The table below holds the minimum direct gap, electron affinity and ionisation energy of 9 films with (11-20) faces, obtained from PBE calculations performed in CP2K. Before the calculations, each crystal structure was relaxed with LDA.

```
crystal          crystal structure                    film  minimum direct gap (eV)  electron affinity (eV)  ionisation energy (eV)
LuScO3(11-20)                 P3m1                   6.9 Å                     3.16                     1.6                   4.591
Na2YSbF8(11-20)                  –  8 Å, Sb at the surface                     4.82                     1.6                   6.459
ScZnAlO4(11-20)                R3m                   6.4 Å                     3.38                     2.7                   6.017
LiGaO2(11-20)                 R-3m                   8.7 Å                     2.78                     3.2                   5.910
CaZn2Sb2(11-20)              P-3m1                   4.4 Å                     1.59                     3.3                   4.572
Hg2AsI(11-20)                  R3m                   4.4 Å                     2.21                     3.4                   5.561
MgZn2O3(11-20)                P3m1                   8.0 Å                     1.78                     3.8                   5.591
InAgAsI(11-20)                 R3m                   8.6 Å                     1.36                     3.9                   5.269
Ga3SbP2(11-20)                P3m1                   7.9 Å                     1.26                     4.1                   4.948
```

Among these crystals, the minimum direct gap of Na2YSbF8(11-20) is largest, at 4.82 eV. That of Ga3SbP2(11-20) is smallest, at 1.26 eV. A larger electron affinity mostly goes with a smaller minimum direct gap. The trend does not hold for ScZnAlO4(11-20) and LuScO3(11-20). Although the electron affinity of ScZnAlO4(11-20) is larger (2.7 eV versus 1.6 eV), its minimum direct gap, 3.38 eV, is larger than that of LuScO3(11-20), 3.16 eV.